The table below gives the minimum direct gaps of 12 crystals that contain hydrogen, as calculated with DD-r2SCANH in the unnamed code. Before these calculations, the structures were relaxed with a different method, HSE06+D3. The mean atomic mass is not a result of the calculations. It follows directly from the chemical formula.

| crystal | structure | minimum direct gap (eV) | mean atomic mass (u) |
|---|---|---|---|
| HgH6C2 | P2_1/c | 6.946 | 26 |
| TeH3C4 | P2_1/c | 3.779 | 22 |
| H2SeC4N | P2_1/c | 4.838 | 18 |
| H3SeC4 | P2_1/c | 4.471 | 16 |
| H2C4SN | P2_1/c | 5.089 | 12 |
| ZnH6C2 | P2_1/c | 7.511 | 11 |
| H3C4S | P2_1/c | 4.851 | 10 |
| H2C4NO | P2_1/c | 5.747 | 10 |
| H4CSN2 | Pnma | 6.303 | 10 |
| H3C4O | P2_1/c | 5.312 | 8 |
| SiH9C3Cl | P2_1/m | 9.599 | 8 |
| H15C14SO | P-1 | 2.854 | 7 |

Within this set of crystals, the minimum direct gap shows no evident dependence on the mean atomic mass. At the upper end of the range in minimum direct gap stands SiH9C3Cl, with 9.599 eV. At the lower end stands H15C14SO, with 2.854 eV.